The following table contains the elastic constant C11, bulk modulus, effective electron mass and elastic constant C13 of 8 crystals that contain selenium. All values are calculated, using PBEsol in VASP.

```
crystal     structure  C11 (GPa)  bulk modulus (GPa)  electron mass (mₑ)  C13 (GPa)
K4SeS            R-3m         31                  19               0.333         13
CsKZnSe2        P-4m2         31                  28               0.286         20
ZnAlInSe4         I-4         57                  39               0.137         28
MgCd2Se3         P3m1         76                  51               0.095         36
MgZnCdSe3        P3m1         81                  53               0.107         37
MgCd3Se2S2        R3m         82                  55               0.109         39
Zn3HgSe2S2       P3m1        100                  66               0.083         43
Zn2SeS          P-4m2        121                  71               0.129         59
```

There is a general tendency for the elastic constant C11 to be higher in crystals whose bulk modulus is higher.